This table records the mean nearest-neighbour distance and density calculated for 20 crystals of space group R-3m that contain molybdenum. LAMMPS was used with EAM throughout. The mean atomic mass in the table was not a result of the calculations but followed from the formula.

```
crystal    mean atomic mass (u)  mean nearest-neighbour distance (Å)  density (g/cm³)
W4Mo                     166.26                                2.736           17.382
W3Mo                     161.87                                2.741           16.934
W3Mo2                    148.68                                2.730           15.536
WMo                      139.90                                2.741           14.646
Ta3Mo2                   146.95                                2.760           14.342
TaMo                     138.45                                2.785           13.801
Ta2Mo3                   129.95                                2.738           13.075
ZrTaW2Mo4                127.96                                2.746           12.773
W2Mo5                    121.06                                2.725           12.740
TiTaW2Mo4                122.54                                2.751           12.527
WMo3                     117.92                                2.735           12.432
TaMo3                    117.20                                2.750           12.100
TaMo4                    112.95                                2.736           11.717
Pd4Mo                    104.33                                2.758           11.339
FeMo3                     85.92                                2.671            9.729
AgMo                     101.91                                2.870            9.723
CoMo3                     86.70                                2.684            9.670
CoMo                      77.44                                2.670            9.163
AlMo3                     78.71                                2.728            8.139
Ti3Mo2                    67.10                                2.763            6.629
```

In most cases, a higher mean atomic mass went with a higher density. The tendency did not hold for Ta3Mo2 and WMo. Ta3Mo2 had a mean atomic mass of 146.95 u and a density of 14.342 g/cm³, while WMo had 139.90 u and 14.646 g/cm³, so the higher mean atomic mass came with the lower density. The 8 crystals that contain tungsten had a mean density of 14.371 g/cm³, the others one of 10.786 g/cm³. The calculated density was highest for W4Mo (17.382 g/cm³) and lowest for Ti3Mo2 (6.629 g/cm³).